## Table of ionisation energy, electron affinity and minimum direct gap for films with (110) faces

Below are the ionisation energy, electron affinity and minimum direct gap of 12 films with (110) faces. None of these numbers are measured. They come from PBE calculations done in CP2K.

```
crystal         crystal structure                     film  ionisation energy (eV)  electron affinity (eV)  minimum direct gap (eV)
BAs(110)              zinc blende                    6.8 Å                    5.16                   4.573                    1.679
NbNO(110)                  I4_1md                    5.6 Å                    6.37                   4.465                    1.904
SiO2(110)                       –   12 Å, O at the surface                    8.32                   4.401                    3.916
InAs(110)             zinc blende                   10.9 Å                    4.84                   4.268                    0.568
Si7Se2S12(110)                  –  14 Å, Se at the surface                    6.34                   4.209                    2.183
GaCuSe2(110)                I-42d                    8.0 Å                    5.15                   4.199                    0.947
Ge(110)                   diamond          6.1 Å, H-capped                    4.66                   3.588                    1.502
CuCl(110)             zinc blende                    7.7 Å                    5.25                   3.562                    1.691
SiGe(110)             zinc blende         17.8 Å, H-capped                    4.51                   3.537                    1.014
LiGaTe2(110)                I-42d                    9.1 Å                    5.18                   3.325                    1.944
Al2B5N7(110)                    –   9 Å, Al at the surface                    2.84                   2.647                    0.191
LiCl(110)                       –   7 Å, Li at the surface                    6.85                   1.668                    5.180
```

If you compare minimum direct gaps and ionisation energies, the crystals with the larger minimum direct gaps mostly also have the higher ionisation energies. Ge(110) goes against this. Its minimum direct gap is larger than that of GaCuSe2(110) (1.502 eV against 0.947 eV), yet its ionisation energy is lower (4.66 eV against 5.15 eV). LiCl(110) has the largest minimum direct gap, at 5.180 eV, while Al2B5N7(110) has the smallest, at 0.191 eV.